## Gap between filled and empty levels and maximum shift of a host atom of zirconium vacancies

For 8 zirconium vacancies I calculated the gap between filled and empty levels and maximum shift of a host atom with r2SCAN+D3(BJ), using VASP 6.6.1, and collected the results below.

| crystal | crystal structure | defect | gap between filled and empty levels (eV) | max. shift of a host atom (Å) |
|---|---|---|---|---|
| ZrIN | R-3m | Zr vacancy, cell of 23 atoms | 0.00 | 0.2 |
| ZrTe5 | Cmcm | Zr vacancy, cell of 35 atoms | 0.00 | 0.7 |
| ZrTiSeS3 | P3m1 | Zr vacancy, cell of 23 atoms | 0.47 | 0.9 |
| ZrO2 | CdI2 type | Zr vacancy, cell of 26 atoms | 0.00 | 1.0 |
| ZrSe2 | CdI2 type | Zr vacancy, cell of 26 atoms | 0.83 | 1.0 |
| ZrTiSe2S2 | P3m1 | Zr vacancy, cell of 23 atoms | 0.47 | 1.1 |
| Zr2HfSe3S3 | P3m1 | Zr vacancy (site 1 of 2), cell of 35 atoms | 0.84 | 1.1 |
| Zr2HfS6 | P-3m1 | Zr vacancy, cell of 35 atoms | 1.37 | 1.3 |

Maximum shift of a host atom and gap between filled and empty levels tend to move together here. The crystals with a larger maximum shift of a host atom mostly show a larger gap between filled and empty levels. Compare the Zr vacancy in ZrO2 and the Zr vacancy in ZrTiSeS3: the Zr vacancy in ZrO2 has a maximum shift of a host atom of 1.0 Å and the Zr vacancy in ZrTiSeS3 one of 0.9 Å, so the Zr vacancy in ZrO2 has the larger maximum shift of a host atom. Its gap between filled and empty levels is smaller, though: 0.00 eV for the Zr vacancy in ZrO2, 0.47 eV for the Zr vacancy in ZrTiSeS3. Mean gap between filled and empty levels: 0.79 eV for the 4 crystals that contain sulfur, 0.21 eV for all others.